Calculations with PBE+U in VASP supply the net spin moment per atom and volume per atom of 8 crystals of space group Imma, and the table collects the results. Mean atomic mass is included for comparison, but it comes from the formula and not from the calculations.

```
crystal,net moment per atom (μB),mean atomic mass (u),volume per atom (Å³)
LiMnCoO4,0.43,26,9.6
MnNiCu2F7,0.68,34,12.7
V2PdO4,0.29,39,11.9
CsMnFeF6,0.00,40,17.4
GaCoAg2F7,0.00,43,13.9
VInAg2F7,0.25,47,15.6
Cr2PtO4,0.96,52,11.6
VTlW2O8,0.00,63,12.9
```

On the whole, the net spin moment per atom and the volume per atom move in opposite directions: where the net spin moment per atom is larger, the volume per atom is mostly smaller, with some exceptions. A counterexample is provided by VInAg2F7, whose net spin moment per atom of 0.25 μB is larger than the 0.00 μB of VTlW2O8, while its volume per atom (15.6 Å³) is nevertheless larger than the 12.9 Å³ of VTlW2O8.